Films with (010) faces: work function and surface energy

Listed are 11 films with (010) faces with their work function and surface energy, as calculated with PBE in CP2K.

\begin{tabular}{lrrrr}
\hline
crystal & crystal structure & film & work function (eV) & surface energy (J/m²) \\
\hline
W5Mo(010) & Cmmm & 9.0 Å & 4.885 & 3.3 \\
WMo3(010) & Cmmm & 8.9 Å & 4.708 & 3.0 \\
TaNbP2(010) & Imm2 & 5.0 Å & 4.742 & 2.7 \\
HfTiSi4(010) & Amm2 & 3.6 Å & 4.641 & 2.0 \\
ZrWSi2(010) & Pmc2\_1 & 10.0 Å & 3.525 & 2.0 \\
NiPdSiGe(010) & Pmc2\_1 & 18.2 Å & 4.336 & 1.4 \\
TiPtSiGe(010) & Pmc2\_1 & 19.6 Å & 4.769 & 1.4 \\
CuAu(010) & C2/m & 9.6 Å & 4.746 & 1.1 \\
Ag3O4(010) & P2\_1/c & 4.6 Å & 6.408 & 0.9 \\
NiSb2(010) & Pnnm & 12.8 Å & 4.579 & 0.8 \\
AuPtSn8(010) & C222 & 5.9 Å & 4.147 & 0.3 \\
\hline
\end{tabular}

No consistent connection between surface energy and work function appears in the table. The highest surface energy, 3.3 J/m², belongs to W5Mo(010), the lowest, 0.3 J/m², to AuPtSn8(010).